For 6 crystals that contain silicon, the band gaps were calculated with r2SCAN using VASP, and the results are collected below. The crystal structures were relaxed with PBE before these calculations. Keep in mind that the mean atomic mass comes straight from the formula, not from the calculations.

| crystal | structure | band gap (eV) | mean atomic mass (u) |
|---|---|---|---|
| TiNiPt2Si4 | Pm | 0.000 | 76.1 |
| SiGe | R-3m | 0.612 | 50.4 |
| Si2Ge3Sn3 | P3m1 | 0.000 | 78.8 |
| ZrSiO4 | P2_1 | 4.958 | 30.6 |
| SiO2 | I4_1/amd | 6.666 | 20.0 |
| HfTiSi2 | Pmc2_1 | 0.000 | 70.6 |

Crystals with a higher mean atomic mass mostly have a smaller band gap.